Results for point defects in crystals that contain iridium: defect formation energy, outward shift of the neighbours and maximum shift of a host atom

The following table holds defect formation energy, outward shift of the neighbours and maximum shift of a host atom of 11 point defects in crystals that contain iridium, as computed with r2SCAN in the unnamed plane-wave code.

| crystal | crystal structure | defect | defect formation energy (eV) | mean outward shift of neighbours (Å) | max. shift of a host atom (Å) |
|---|---|---|---|---|---|
| Al4CoIr2 | R-3m | Ir-on-Al antisite (13-fold site), cell of 28 atoms | 2.460 | 0.011 | 0.10 |
| IrWO4 | I4_1md | Ir-on-W antisite, cell of 24 atoms | 2.546 | 0.053 | 0.09 |
| Al6Cu5Ir | Pmmm | Cu vacancy (next to 8 Al), cell of 23 atoms | 0.100 | -0.081 | 0.08 |
| HfTiIr2Si4 | Pm | Si vacancy (site 4 of 4), cell of 31 atoms | 0.021 | -0.084 | 0.76 |
| SrCaIr3O8 | R3m | Ca-on-Ir antisite, cell of 26 atoms | -4.282 | 0.239 | 0.27 |
| IrBiO4 | C2/c | Bi-on-Ir antisite, cell of 36 atoms | 0.105 | 0.160 | 0.23 |
| Ti2Al2Cu2PtIr | P-4m2 | Pt vacancy, cell of 31 atoms | 3.531 | -0.070 | 0.09 |
| CuIrGeS4 | Imma | Cu vacancy, cell of 27 atoms | 1.206 | 0.001 | 0.08 |
| TiIrO4 | Cmmm | O vacancy (next to 1 Ir and 2 Ti), cell of 23 atoms | 3.827 | -0.026 | 0.51 |
| Ni5Pt2IrSi8 | Pm | Pt-on-Ni antisite (site 2 of 5), cell of 32 atoms | -0.421 | 0.068 | 0.16 |
| Al4CoCu2Ir | Cmm2 | Co vacancy, cell of 31 atoms | 2.038 | 0.019 | 0.10 |

We split the table: 3 crystals contain titanium and average 0.45 Å for the maximum shift of a host atom, the remaining ones 0.14 Å. In this table the maximum shift of a host atom and the defect formation energy show no clear relation.